## Cohesive energy and band gap for a set of crystals of two elements

This table holds calculated cohesive energy and band gap for 16 crystals of two elements. The method is PBEsol, the unnamed program.

| crystal | cohesive energy (eV/atom) | band gap (eV) |
|---|---|---|
| Ta2O5 (Pbam) | 7.85 | 2.17 |
| SiF4 (I-43m) | 5.25 | 7.96 |
| MoP (P-6m2) | 6.28 | 0.00 |
| SrF2 (fluorite) | 5.47 | 6.79 |
| Ag2S (Cmcm) | 3.21 | 0.95 |
| AlIr (CsCl type) | 7.03 | 0.00 |
| Be5Au (F-43m) | 4.06 | 0.00 |
| InAs (Fm-3m) | 3.13 | 0.00 |
| BaF2 (Pnma) | 5.49 | 7.06 |
| PbTe (Pnma) | 3.41 | 0.00 |
| ZrRu (CsCl type) | 7.92 | 0.00 |
| WSe2 (P-6m2) | 5.65 | 1.23 |
| BN (R3m) | 7.38 | 4.21 |
| Li2O (antifluorite) | 4.12 | 4.89 |
| NiO2 (R-3m) | 4.85 | 1.18 |
| TiO2 (P2_1/c) | 7.32 | 2.25 |

Here the cohesive energy says little about the band gap. The cohesive energy ranges from 3.13 eV/atom for InAs to 7.92 eV/atom for ZrRu. Similar cohesive energy does not mean similar band gap: Be5Au and Li2O have 4.06 eV/atom and 4.12 eV/atom, but 0.00 eV and 4.89 eV.